### Computed net spin moments per atom for crystals that contain manganese

Listed below are 16 crystals that contain manganese together with their net spin moments per atom. These values were obtained from r2SCAN calculations in the unnamed plane-wave code. Prior to these calculations, all structures were relaxed with LDA. Unlike the other columns, the mean atomic mass derives from the chemical formula alone.

| crystal | structure | mean atomic mass (u) | net moment per atom (μB) |
|---|---|---|---|
| RbVMnO6 | Imma | 31.93 | 0.1 |
| LaMnCoGe | R3m | 81.35 | 0.8 |
| NbMnGe | P-62m | 73.49 | 0.9 |
| MnFe2Ni5Pt4 | Pmm2 | 103.37 | 1.3 |
| La4Mn7CoGe4 | R3m | 80.60 | 0.8 |
| MnO2 | Pnma | 28.98 | 1.0 |
| Mn2CoPd | Pmmm | 68.81 | 2.3 |
| MnMoN2 | P6_3/mmc | 44.73 | 0.7 |
| Mn7CuC2 | P4/mmm | 47.21 | 1.9 |
| La2Mn3AuSi4 | P-4m2 | 75.19 | 0.8 |
| MnCoNi3Pt3 | P-4m2 | 109.40 | 0.2 |
| MnPt2Se3 | P-3m1 | 113.67 | 0.8 |
| MnAuSb | P4/nmm | 124.56 | 0.0 |
| Mn2SeO | I-4m2 | 51.21 | 1.9 |
| Mn2FeCo | Pmmm | 56.16 | 1.7 |
| MnMoO4 | P2/c | 35.81 | 0.5 |

Comparing mean atomic mass with net spin moment per atom across the table does not reveal a consistent trend. The largest net spin moment per atom in the table belongs to Mn2CoPd (2.3 μB). The smallest belongs to MnAuSb (0.0 μB).